Using FLEUR MaX-R8.1, the densities of states at the Fermi level of 6 crystals that contain antimony were calculated with PBEsol. The results are set out in the table below. All structures had first been relaxed with PBE, and the calculations were then done on them. Note the difference in kind: the mean atomic mass comes from the formula, not from the calculations.

| crystal | structure | DOS at the Fermi level (states/eV per atom) | mean atomic mass (u) |
|---|---|---|---|
| AuSbS2 | C2/m | 0.23 | 95.7 |
| In2SbP | R3m | 0.05 | 95.6 |
| GaInSbAs | R3m | 0.11 | 95.3 |
| InBSbAs | R3m | 0.37 | 80.6 |
| AlBSb2 | P3m1 | 0.09 | 70.3 |
| CuSbS2 | C2/m | 0.14 | 62.4 |

Of all the crystals listed, InBSbAs has the highest density of states at the Fermi level (0.37 states/eV per atom) and In2SbP the lowest (0.05 states/eV per atom). Ordering the crystals by mean atomic mass does not bring any evident order to their density of states at the Fermi level. A similar mean atomic mass does not mean a similar density of states at the Fermi level. For AuSbS2 the values are 95.7 u and 0.23 states/eV per atom, for In2SbP they are 95.6 u and 0.05 states/eV per atom.